**Calculated maximum atomic spin moment and maximum gap near the Fermi level of point defects in crystals that contain molybdenum**

Calculations with PBEsol in SIESTA 5.4.2 give the maximum atomic spin moment and maximum gap near the Fermi level for each of the 7 point defects in crystals that contain molybdenum in the table. Before these calculations, the structures had been relaxed with r2SCAN.

```
crystal	crystal structure	defect	max. spin moment of an atom (μB)	max. gap near the Fermi level (eV)
MoPO5	P4/n	O vacancy (1-fold site), cell of 27 atoms	2.090	1.7
MoS2	–	Mo-on-S antisite, sheet, cell of 36 atoms	1.922	0.7
MoPbO4	I4_1/a	O vacancy, cell of 23 atoms	1.441	1.6
Rb4MoS4	P-43m	F interstitial, cell of 37 atoms	1.144	1.8
CaMo2PbO8	I-4	12.5% Cl	0.709	2.1
Ba3SrMo4O16	P1	F-doped, cell of 48 atoms	0.677	3.2
Na2MoO4	spinel	Na vacancy, cell of 27 atoms	0.111	4.3
```

As a tendency, a larger maximum atomic spin moment goes with a smaller maximum gap near the Fermi level. A few crystals may depart from it. The trend does not hold for the O vacancy in MoPO5 and the Mo-on-S antisite in MoS2. Although the O vacancy in MoPO5 has the larger maximum atomic spin moment, 2.090 μB compared with 1.922 μB, its maximum gap near the Fermi level of 1.7 eV is larger than that of the Mo-on-S antisite in MoS2, 0.7 eV. The maximum gap near the Fermi level ranges from 0.7 eV for the Mo-on-S antisite in MoS2 to 4.3 eV for the Na vacancy in Na2MoO4.